The table below covers 10 crystals of space group I4mm that contain molybdenum. The Fermi velocity and density in it were calculated with PBEsol, using GPAW.

| crystal | mean Fermi velocity (×10⁵ m/s) | density (g/cm³) |
|---|---|---|
| PtMoGe | 4.5 | 13.27 |
| HfMoGe | 3.3 | 11.39 |
| AlWMo | 3.5 | 11.09 |
| InFeMo | 2.7 | 9.68 |
| NiMoGe | 2.7 | 9.54 |
| GaMoAs | 3.6 | 8.90 |
| AlFeMo | 2.9 | 7.66 |
| MnAlMo | 3.4 | 7.44 |
| VAlMo | 2.7 | 6.61 |
| MoSiC | 4.7 | 6.60 |

Knowing the density of a crystal in this table doesn't really tell you much about its Fermi velocity. Among these crystals, PtMoGe has the highest density, 13.27 g/cm³, while MoSiC has the lowest, 6.60 g/cm³.